# Calculated formation energy, mean nearest-neighbour distance, density and band gap of crystals that contain lutetium

We calculated the formation energy, mean nearest-neighbour distance, density and band gap of 6 crystals that contain lutetium with r2SCAN as implemented in VASP 6.6.1, and the values are collected in the table. These calculations did not establish whether every crystal listed can be synthesised. Some are known only as hypothetical structures.

\begin{tabular}{lrrrrr}
\hline
crystal & structure & formation energy (eV/atom) & mean nearest-neighbour distance (Å) & density (g/cm³) & band gap (eV) \\
\hline
LuAl8Cu4 & I4/mmm & -0.32 & 2.61 & 5.58 & 0.0 \\
LiLu2Pt & Heusler & -0.78 & 2.97 & 11.40 & 0.0 \\
Cs2LiLuCl6 & R-3m & -2.43 & 2.77 & 3.81 & 5.9 \\
LuSc2BiO6 & P4/mmm & -2.73 & 2.17 & 7.32 & 2.0 \\
Lu2AlGaO6 & Cm & -3.14 & 1.93 & 7.67 & 3.8 \\
La2LuAlO6 & C2/m & -3.70 & 2.04 & 7.49 & 4.3 \\
\hline
\end{tabular}

The formation energy was highest for LuAl8Cu4 (-0.32 eV/atom) and lowest for La2LuAlO6 (-3.70 eV/atom). The mean nearest-neighbour distance tended to be larger where the formation energy was higher, with some exceptions.

An exception was LuAl8Cu4, whose formation energy of -0.32 eV/atom exceeded the -0.78 eV/atom of LiLu2Pt, while its mean nearest-neighbour distance of 2.61 Å was smaller than the 2.97 Å of LiLu2Pt. The 3 crystals that contain oxygen had a mean formation energy of -3.19 eV/atom, compared with -1.18 eV/atom for the remainder.